We calculate the lattice parameter a, elastic constant C12 and elastic constant C33 of 12 crystals of space group I4/mmm that contain phosphorus. We use PBEsol and run the calculations in VASP 6.6.1. The table below shows the results. We list the mean atomic mass for comparison. It comes from the formula, not from the calculations.

```
crystal      mean atomic mass (u)   a (Å)  C12 (GPa)  C33 (GPa)
Li2P2C                       17.6  4.8724      11.72         24
Ca4P2O                       34.0  4.4584      21.48        130
Sr2ZnP2                      60.5  4.3598      30.25         96
Ca2ZnP2                      41.5  4.1131      31.18        114
CaNi2P2                      43.9  3.8652      53.04        238
KRh2P2                       61.4  3.8792      79.62         57
BaPd2P2                      82.4  4.3217      80.01        169
Sr2Ti2P2OF2                  43.0  3.9759      83.27        103
LaFe2P2                      62.5  3.7854      92.39        132
CaRh2P2                      61.6  3.9808      93.74        260
BaIr2P2                     116.7  3.9404     113.62        128
CaRu2P2                      60.8  4.0313     116.17        145
```

As a rule, a higher mean atomic mass comes with a higher elastic constant C12. The rule is a tendency, not a law. An exception is BaPd2P2 against CaRu2P2. Its mean atomic mass is higher (82.4 u against 60.8 u), yet its elastic constant C12 is lower (80.01 GPa against 116.17 GPa). At the top of the elastic constant C12 scale stands CaRu2P2, with 116.17 GPa. At the bottom stands Li2P2C, with 11.72 GPa.